Below are 9 point defects in crystals that contain chlorine. We calculated their maximum atomic spin moment and gap between filled and empty levels with PBE, using VASP. The structures used here come from an earlier relaxation with PBEsol, which is another method.

\begin{tabular}{lrrrr}
\hline
crystal & crystal structure & defect & max. spin moment of an atom (μB) & gap between filled and empty levels (eV) \\
\hline
LiCl & rock salt & H interstitial, cell of 33 atoms & 0.312 & 1.8 \\
Rb2ICl & P4/mmm & Te-doped, cell of 32 atoms & 0.376 & 0.7 \\
Cs2LiInCl4 & P4mm & Te-doped, cell of 32 atoms & 0.426 & 0.0 \\
BaClF & P4/nmm & Ba vacancy, cell of 23 atoms & 0.243 & 0.0 \\
RbKTiCl6 & F-43m & Sb-doped, cell of 36 atoms & 0.211 & 0.2 \\
MgCdCl4 & I-4 & In-doped, cell of 30 atoms & 0.346 & 0.3 \\
Mg3H2Cl4 & I4/mmm & Mg vacancy (4-fold site), cell of 35 atoms & 0.105 & 0.0 \\
Li6MgCl8 & Fm-3m & Cl vacancy (5-fold site), cell of 29 atoms & 0.057 & 0.5 \\
Ba2PCl & R-3m & 25\% O & 0.215 & 0.0 \\
\hline
\end{tabular}

Knowing the gap between filled and empty levels of a crystal in this table does not help you guess its maximum atomic spin moment. Of the crystals listed, 3 contain lithium. Their gap between filled and empty levels averages 0.8 eV, against 0.2 eV for the others.